## Table of densities of states near the Fermi level for crystals that contain vanadium

The table lists the densities of states near the Fermi level of 9 crystals that contain vanadium, calculated with PBE in GPAW. Before these calculations, all structures had been relaxed with PBEsol. The column of mean atomic mass is derived from the formula alone and involves no calculation.

```
crystal    structure  mean atomic mass (u)  DOS within 0.2 eV of the Fermi level (states/eV per atom)
NbVO4           Cmmm                  34.6                                                       0.55
VCoGe       P6_3/mmc                  60.8                                                       1.03
Ta2VSi6         C222                  64.6                                                       0.42
Sc2V2CuPt     P4/mmm                  75.1                                                       0.92
Ta2VN3           P-6                  75.8                                                       0.19
Ta3VC2N2        P3m1                  80.7                                                       0.58
VMo3            Cmmm                  84.7                                                       0.55
Hf3VAlSi3         Pm                  87.2                                                       0.33
VTl2CS         P-6m2                 100.8                                                       0.56
```

The density of states near the Fermi level and the mean atomic mass show no clear relation in this table. The highest density of states near the Fermi level in the table belongs to VCoGe, at 1.03 states/eV per atom, and the lowest to Ta2VN3, at 0.19 states/eV per atom. The 3 crystals that contain tantalum have a mean density of states near the Fermi level of 0.40 states/eV per atom, the others one of 0.66 states/eV per atom.